Calculated distance to the site's neighbours, maximum gap near the Fermi level and change in volume per atom of point defects in crystals that contain phosphorus

Listed below are the distance to the site's neighbours, maximum gap near the Fermi level and change in volume per atom of 7 point defects in crystals that contain phosphorus, each computed at the r2SCAN+SOC level with the unnamed plane-wave code.

| crystal | crystal structure | defect | mean distance to neighbours (Å) | max. gap near the Fermi level (eV) | change in volume (%) |
|---|---|---|---|---|---|
| AuPS4 | I-4 | Hg-doped, cell of 24 atoms | 2.546 | 1.11 | 3.29 |
| CdP2 | Pna2_1 | Sn-doped, cell of 24 atoms | 2.495 | 0.97 | 3.15 |
| Zn2Si2As3P | C2 | Ge-doped, cell of 32 atoms | 2.396 | 1.12 | 0.95 |
| CuAg2PSe4 | I-4 | Ge-doped, cell of 40 atoms | 2.382 | 0.52 | 0.57 |
| ZnGeP2 | I-42d | Ga-doped, cell of 40 atoms | 2.370 | 1.41 | 0.30 |
| MgGeP2 | I-42d | Ga-doped, cell of 40 atoms | 2.356 | 1.74 | 0.12 |
| YP5 | P2_1/m | Hf-doped, cell of 36 atoms | 2.835 | 0.35 | -2.62 |

With 1.74 eV, Ga-doped MgGeP2 showed the largest maximum gap near the Fermi level of all entries. At the other end, the maximum gap near the Fermi level of Hf-doped YP5 was 0.35 eV. A tendency was seen for the maximum gap near the Fermi level to be smaller in crystals with a larger distance to the site's neighbours. For Hg-doped AuPS4 and Ge-doped CuAg2PSe4, the relation was reversed: Hg-doped AuPS4 had the larger distance to the site's neighbours (2.546 Å, compared with 2.382 Å), yet its maximum gap near the Fermi level (1.11 eV) was larger than that of Ge-doped CuAg2PSe4 (0.52 eV).